### Table of effective electron mass, mean nearest-neighbour distance and formation energy for crystals that contain oxygen

Calculations with PBEsol in VASP give the effective electron mass, mean nearest-neighbour distance and formation energy listed below for 12 crystals that contain oxygen.

| crystal | structure | electron mass (mₑ) | mean nearest-neighbour distance (Å) | formation energy (eV/atom) |
|---|---|---|---|---|
| Ba2Cu2O3 | C2/m | 0.853 | 1.98 | -1.7306 |
| Zn2SiSnO6 | R3 | 0.244 | 1.87 | -1.8950 |
| LaCO | C2/m | 1.465 | 2.01 | -1.9321 |
| KScSn2O6 | Amm2 | 0.234 | 2.09 | -2.0464 |
| Ca2In2O5 | Ima2 | 0.324 | 2.12 | -2.2193 |
| BaCaSn2O6 | I-42m | 0.287 | 2.17 | -2.2937 |
| ScGaO3 | Cm | 0.406 | 1.94 | -2.7168 |
| ScAl2InO6 | R32 | 0.363 | 1.96 | -2.8137 |
| Ba3Ta2ZnO9 | P-3m1 | 0.787 | 2.16 | -2.9450 |
| SrZr2SnO6 | Amm2 | 0.714 | 2.10 | -2.9488 |
| BaSrScTaO6 | P4/nmm | 0.539 | 2.17 | -3.2949 |
| Ba3Zr2HfO9 | Cmmm | 0.470 | 2.26 | -3.4270 |

The largest effective electron mass in the table belongs to LaCO, at 1.465 mₑ, and the smallest to KScSn2O6, at 0.234 mₑ. Within this table, the formation energy and the effective electron mass appear to be unrelated. For Zn2SiSnO6 and LaCO, the formation energy is nearly equal (-1.8950 eV/atom and -1.9321 eV/atom), while the effective electron mass differs markedly (0.244 mₑ and 1.465 mₑ).